# Crystals that contain titanium, calculated volume per atom and formation energy

Using VASP with PW91, we computed the volume per atom and formation energy of 13 crystals that contain titanium. The table gives the values. The mean atomic mass in the table was taken from the formula, not calculated.

\begin{tabular}{lrrr}
\hline
crystal & volume per atom (Å³) & mean atomic mass (u) & formation energy (eV/atom) \\
\hline
TiAg (P-3m1) & 17.62 & 77.9 & 0.04 \\
TiRu (CsCl type) & 14.63 & 74.5 & -0.76 \\
TiTaSi2Ge2 (F222) & 15.42 & 71.7 & -0.37 \\
Ti3Al2W3C4 (P-3m1) & 12.44 & 66.4 & -0.53 \\
ZrTiPb2O6 (Pmm2) & 14.26 & 64.9 & -2.49 \\
TiNbSi2Ge2 (F222) & 15.44 & 57.0 & -0.42 \\
BaTiCO (P3m1) & 18.76 & 53.3 & -1.22 \\
ZrHfTi2N4 (Cmmm) & 10.91 & 52.7 & -1.74 \\
HfTiO4 (P2\_12\_12) & 11.44 & 48.4 & -3.36 \\
Ti3Nb3Al2C4 (P-3m1) & 13.15 & 43.7 & -0.76 \\
TiAl (Pnma) & 16.26 & 37.4 & -0.39 \\
Ca2TiSiO6 (Fm-3m) & 10.45 & 25.2 & -3.09 \\
NaTiO3 (P4mm) & 13.64 & 23.8 & -2.27 \\
\hline
\end{tabular}

BaTiCO came out with the largest volume per atom, 18.76 Å³, while Ca2TiSiO6 had the smallest volume per atom, 10.45 Å³. On the whole, the formation energy tended to be higher where the volume per atom was larger. An exception to this was found in BaTiCO compared with TiTaSi2Ge2: 18.76 Å³ against 15.42 Å³ for the volume per atom, which is larger for BaTiCO, but -1.22 eV/atom against -0.37 eV/atom for the formation energy, which is lower for BaTiCO. We saw the same kind of deviation for ZrTiPb2O6 and Ti3Al2W3C4. Here ZrTiPb2O6 showed the larger volume per atom (14.26 Å³, compared with 12.44 Å³ for Ti3Al2W3C4), but the formation energy computed for ZrTiPb2O6, -2.49 eV/atom, was lower than the -0.53 eV/atom computed for Ti3Al2W3C4.